## Computed values of work function and density of states near the Fermi level for films that contain tungsten

The table lists the work function and density of states near the Fermi level of 9 films that contain tungsten, as calculated with rev-vdW-DF2 in VASP 6.6.1. The geometries used here come from a relaxation carried out beforehand with PBEsol.

| crystal | crystal structure | film | work function (eV) | DOS within 0.2 eV of the Fermi level (states/eV per atom) |
|---|---|---|---|---|
| Cs2WCl6(110) | – | 7 Å, Cl at the surface | 4.32 | 1.5 |
| Ti2W3(100) | C2/m | 19.3 Å | 4.58 | 1.1 |
| TiRh2W(110) | P4/mmm | 9.8 Å | 4.55 | 1.1 |
| CoWP(010) | Pnma | 3.7 Å | 4.80 | 1.0 |
| TaW3(010) | Cmmm | 9.0 Å | 5.00 | 0.7 |
| WN(11-20) | WC type | 4.3 Å | 4.69 | 0.6 |
| TaReW(001) | – | 14 Å, Re at the surface | 4.90 | 0.6 |
| TaW2(001) | Fmmm | 13.5 Å | 5.01 | 0.6 |
| WMoSi4(110) | Cmme | 7.8 Å | 5.02 | 0.5 |

Of all crystals listed, WMoSi4(110) has the largest work function (5.02 eV), while Cs2WCl6(110) has the smallest (4.32 eV). The table shows a tendency for the work function to be smaller in crystals whose density of states near the Fermi level is higher.

One exception concerns TaW3(010) and WN(11-20). The density of states near the Fermi level is higher for TaW3(010) (0.7 states/eV per atom) than for WN(11-20) (0.6 states/eV per atom), while the work function of TaW3(010), at 5.00 eV, is larger than that of WN(11-20), at 4.69 eV. For the 3 crystals that contain tantalum, the work function averages 4.97 eV. The other crystals average 4.66 eV.